Using PET-MAD-S 1.6+D3(BJ) in UPET 0.3.1, we calculated the Poisson's ratio and transverse speed of sound of 18 crystals that contain copper, and the results are collected in the table below.

| crystal | structure | Poisson's ratio | transverse speed of sound (km/s) |
|---|---|---|---|
| Cd2CuAg3Ge2Te8 | C2 | 0.3614 | 1.535 |
| ZnCu2SiSeS3 | Cm | 0.3262 | 2.675 |
| ZnBeGaCuS4 | I-4 | 0.2956 | 3.179 |
| Ga3CuAsPTe2 | I2_12_12_1 | 0.2666 | 2.495 |
| GaCuSe2 | I-42d | 0.3178 | 2.224 |
| Al4Cu4Te3SeS4 | P1 | 0.3134 | 2.544 |
| CaCu2SiSeS3 | Cm | 0.3790 | 2.092 |
| Zn2GaCuS4 | I-42m | 0.3183 | 2.746 |
| Ga2CuAgTe3Se | Pc | 0.3406 | 1.757 |
| AlCuTeS | P-4 | 0.3144 | 2.470 |
| Cd2Cu3AgGe2Te8 | C2 | 0.3390 | 1.722 |
| CdCu4HgSn2Te8 | Amm2 | 0.3575 | 1.561 |
| GaCd2CuS4 | I-42m | 0.3600 | 2.154 |
| Al2Cu2SeS3 | C2 | 0.3284 | 2.845 |
| AlCuTe2 | P3m1 | 0.3239 | 1.995 |
| In2Cu2SeS3 | C2 | 0.3529 | 2.109 |
| Be2GaCuS4 | I-42m | 0.2772 | 3.655 |
| Al4Cu4TeSe3S4 | P1 | 0.3199 | 2.640 |

The Poisson's ratio and the transverse speed of sound pull in opposite directions for most of these crystals, a higher Poisson's ratio generally coming with a lower transverse speed of sound. The comparison of Al2Cu2SeS3 with AlCuTeS goes against the trend. With 0.3284 to 0.3144, Al2Cu2SeS3 has the higher Poisson's ratio, but with 2.845 km/s to 2.470 km/s, its transverse speed of sound is the higher of the two. Another pair that goes against the trend is ZnCu2SiSeS3 and GaCuSe2. Although ZnCu2SiSeS3 has a higher Poisson's ratio (0.3262, against 0.3178 for GaCuSe2), its transverse speed of sound is higher: 2.675 km/s as opposed to 2.224 km/s. For Poisson's ratio, CaCu2SiSeS3 sits at the upper end of the table with 0.3790 and Ga3CuAsPTe2 at the lower end with 0.2666. The 4 crystals that contain cadmium have a mean Poisson's ratio of 0.3545, against 0.3196 for the rest.